The table lists the elastic constant C12, Young's modulus and volume per atom of 9 crystals that contain scandium. All values were calculated with LDA in SIESTA 5.4.2.

| crystal | C12 (GPa) | Young's modulus (GPa) | volume per atom (Å³) |
|---|---|---|---|
| ScBiTeSe2 (R3m) | 27 | 67 | 27.0 |
| LiSc2Co (Heusler) | 61 | 83 | 15.2 |
| ScSi3 (Cu3Au type) | 81 | 134 | 14.8 |
| ScRu (CsCl type) | 116 | 165 | 15.5 |
| ScRh (CsCl type) | 135 | 173 | 15.7 |
| ScNbSiGeO8 (I-4m2) | 96 | 252 | 10.6 |
| Sc2CN (R-3m) | 145 | 268 | 11.5 |
| Sc2GaN3 (P-3m1) | 140 | 322 | 10.4 |
| YSc2InN4 (P4/mmm) | 89 | 323 | 12.2 |

The elastic constant C12 ranges from 27 GPa for ScBiTeSe2 to 145 GPa for Sc2CN. In most pairs of crystals, the one with the higher Young's modulus also has the higher elastic constant C12. YSc2InN4 and ScRh go against this. Although YSc2InN4 has the higher Young's modulus of the two (323 GPa and 173 GPa), its elastic constant C12 of 89 GPa is lower than the 135 GPa of ScRh. With 322 GPa and 323 GPa, Sc2GaN3 and YSc2InN4 have almost equal Young's moduli. Their elastic constants C12, 140 GPa and 89 GPa, are clearly apart. Of the crystals listed, 3 contain nitrogen. Their mean elastic constant C12 is 125 GPa, while the remaining crystals average 86 GPa. These results say nothing about whether each crystal can actually be made. Some are known only from calculations.